## Results for crystals of space group I-4m2: volume per atom, formation energy and density

Calculated volume per atom, formation energy and density (method SevenNet-l3i5, code SevenNet 0.13.0) are tabulated for 7 crystals of space group I-4m2. No calculation is involved in the mean atomic mass. It is fixed by the formula.

```
crystal    mean atomic mass (u)  volume per atom (Å³)  formation energy (eV/atom)  density (g/cm³)
Ti4CN                        36                13.121                     -0.9890             4.59
Si2Ge3Sn                     65                24.163                      0.0393             4.50
GeSb2Te4                    118                32.418                     -0.0356             6.05
LaNb2InO7                    50                16.680                     -2.5383             4.99
ZrAsN2Cl                     46                16.660                     -0.3874             4.58
CeGa3Pt                     109                19.325                     -0.6891             9.36
LuNbGe2O8                    45                12.018                     -2.3013             6.23
```

- Across the table, mean atomic mass and volume per atom largely rise together.
- The trend does not hold for CeGa3Pt compared with Si2Ge3Sn. With a mean atomic mass of 109 u against 65 u, CeGa3Pt still has the smaller volume per atom, 19.325 Å³ against 24.163 Å³.
- Averaged over the 3 crystals that contain germanium, the volume per atom is 22.866 Å³, against 16.447 Å³ for the rest.
- The volume per atom ranges from 12.018 Å³ for LuNbGe2O8 to 32.418 Å³ for GeSb2Te4.